Table of minimum optical phonon frequency and Poisson's ratio for crystals that contain hafnium

The following table gives minimum optical phonon frequency and Poisson's ratio for 18 crystals that contain hafnium, as calculated by MACE at the MACE-MPA-0 level.

| crystal | min. optical phonon at Γ (cm⁻¹) | Poisson's ratio |
|---|---|---|
| ZrHfTi2Si4 (Pm) | 118.2 | 0.245 |
| HfMoN2 (P-3m1) | 115.7 | 0.306 |
| Zr3HfO8 (P1) | 112.2 | 0.296 |
| Hf2TaNbC4 (P4/mmm) | 111.8 | 0.223 |
| HfTaNb2C4 (C2/m) | 107.0 | 0.247 |
| HfCo2MoSi2 (Pmn2_1) | 101.0 | 0.304 |
| HfO2 (I4_1/amd) | 98.4 | 0.373 |
| Hf2CO (R-3m) | 95.3 | 0.280 |
| MgHfSi (P6_3/mmc) | 94.4 | 0.262 |
| Hf2Al3Pd (R-3m) | 94.3 | 0.252 |
| Y2HfGeO7 (Cm) | 93.9 | 0.353 |
| Hf2Al3Rh (R-3m) | 78.4 | 0.258 |
| Zr2HfNbO8 (R-3m) | 77.8 | 0.344 |
| Sr2HfSnO6 (P4/m) | 50.9 | 0.243 |
| Sr2HfNbO6 (P4/m) | 44.6 | 0.273 |
| HfTi3Se8 (C2/m) | 41.3 | 0.195 |
| HfNbO4 (Pmn2_1) | 16.9 | 0.415 |
| HfTa2NbN4 (P2/m) | -130.3 | 0.412 |

No clear dependence of Poisson's ratio on minimum optical phonon frequency is apparent in these data. Among the crystals listed, Poisson's ratio is highest for HfNbO4 and lowest for HfTi3Se8, with 0.415 and 0.195 respectively. Similar minimum optical phonon frequency does not imply similar Poisson's ratio: MgHfSi has 94.4 cm⁻¹ and 0.262, Y2HfGeO7 has 93.9 cm⁻¹ and 0.353. Phonon frequencies below zero in the table are imaginary frequencies written with a minus sign. Their presence means the structure is not stable as given.